**Crystals of space group Pmm2 that contain iodine: net spin moment per atom, lattice parameter b and volume per atom**

Ran 8 crystals of space group Pmm2 that contain iodine in VASP with rev-vdW-DF2. The table lists the resulting net spin moment per atom, lattice parameter b and volume per atom. Not computed: mean atomic mass. It is fixed by the formula.

| crystal | net moment per atom (μB) | mean atomic mass (u) | b (Å) | volume per atom (Å³) |
|---|---|---|---|---|
| Mn2SeI2O | 1.359 | 76 | 4.884 | 24.6 |
| Cr2SbIBr2 | 1.100 | 85 | 5.656 | 26.5 |
| Cr2TeI2O | 1.015 | 84 | 5.282 | 25.3 |
| Cr2SeI2O | 1.001 | 75 | 4.781 | 23.7 |
| Cr2SI2O | 1.000 | 68 | 4.393 | 22.9 |
| Cr4S3I4O | 1.000 | 69 | 4.555 | 24.1 |
| CrGaS2I2 | 0.500 | 73 | 4.766 | 26.2 |
| Co2SeI2O | 0.291 | 78 | 3.783 | 20.5 |

Cr2SbIBr2 has the largest lattice parameter b in the table, 5.656 Å. Co2SeI2O has the smallest, 3.783 Å. Where the lattice parameter b is larger, the net spin moment per atom is mostly larger as well. Not all pairs follow. For CrGaS2I2, lattice parameter b is 4.766 Å and net spin moment per atom is 0.500 μB. For Cr2SI2O, lattice parameter b is 4.393 Å and net spin moment per atom is 1.000 μB. So the larger lattice parameter b comes with the smaller net spin moment per atom here. Series with one element swapped down its group: Cr2SI2O 4.393 Å, Cr2SeI2O 4.781 Å, Cr2TeI2O 5.282 Å. Each step raises lattice parameter b.